We calculate the distance to the site's neighbours and change in volume per atom of 16 point defects in crystals that contain lanthanum with PBEsol, using the unnamed plane-wave code, and collect the results in the table below.

```
crystal       crystal structure                                             defect  mean distance to neighbours (Å)  change in volume (%)
LaScO3                     Pnma                                             25% Ti                             2.03                −1.746
RbLaS2                     R-3m                          Y-doped, cell of 28 atoms                             2.77                −1.578
KLaTaFeO6                  P4mm                                            8.33% N                             1.95                −1.393
La                          hcp  2.78% Y, +0.8% biaxial strain in the (0001) plane                             3.66                −0.030
La3Pd3As4                 I-43d                                           8.33% Zn                             2.78                 0.026
LaHg                     P4/mmm      25% Cd, +3% biaxial strain in the (001) plane                             3.57                 0.296
LaTiO3                     Pnma                         Mn-doped, cell of 40 atoms                             2.08                 0.655
LaN3O6                      R3m                         Sr-doped, cell of 50 atoms                             2.65                 0.749
LaAs                  rock salt                                           6.25% Sn                             3.16                 0.985
La2Zn2SbAsO2               P4mm                         Cd-doped, cell of 32 atoms                             2.84                 1.102
Ba3LaAs2                   Immm                         Cd-doped, cell of 30 atoms                             3.51                 2.149
LaPt2Si2                   Cmme                         In-doped, cell of 30 atoms                             2.71                 2.387
La3GaO                    Pm-3m                          B-doped, cell of 40 atoms                             2.53                 2.436
LaYO3                       R32                         Ba-doped, cell of 30 atoms                             2.66                 2.694
LaGaS2O                    Pbcm                         As-doped, cell of 40 atoms                             2.33                 4.248
LaAlO3                     R-3c                                              25% P                             2.10                 8.634
```

Sorting by distance to the site's neighbours does not bring the change in volume per atom values into any clear order. The change in volume per atom ranges from −1.746 % for LaScO3 with 25% Ti to 8.634 % for LaAlO3 with 25% P. A nearly equal distance to the site's neighbours (2.08 Å for Mn-doped LaTiO3, 2.10 Å for LaAlO3 with 25% P) does not bring a similar change in volume per atom here, since the values are 0.655 % and 8.634 %.